Calculated minimum direct gaps of crystals that contain tin

We calculated the minimum direct gaps of 8 crystals that contain tin with HSE06 as implemented in the unnamed code, and the table that follows reports the values obtained. The structures used here were not relaxed in the present calculations but had previously been relaxed with r2SCAN. The mean atomic mass in the table is not a result of the calculations but follows directly from the chemical formula.

| crystal | structure | minimum direct gap (eV) | mean atomic mass (u) |
|---|---|---|---|
| Mg2SiSnO6 | R3 | 5.53 | 29.14 |
| Si7Sn | Amm2 | 0.84 | 39.41 |
| SiSn3O8 | C2/m | 3.25 | 42.68 |
| Si4Sn | C2/m | 0.95 | 46.21 |
| PtSnS4 | Imma | 1.97 | 73.67 |
| BeSnSb2 | I-42d | 0.82 | 92.81 |
| CdSn5Se6 | C2/m | 0.40 | 98.32 |
| SnPbSe2 | R-3m | 0.21 | 120.96 |

On the whole, the mean atomic mass is lower where the minimum direct gap is larger, even if not every pair of crystals follows this pattern. An exception to the trend appears when PtSnS4 is compared with Si7Sn. The minimum direct gap of PtSnS4, 1.97 eV, is larger than that of Si7Sn, 0.84 eV, and still its mean atomic mass is higher, 73.67 u against 39.41 u. Splitting the table into the 4 crystals that contain silicon and the rest, we obtain mean minimum direct gap values of 2.64 eV and 0.85 eV, respectively.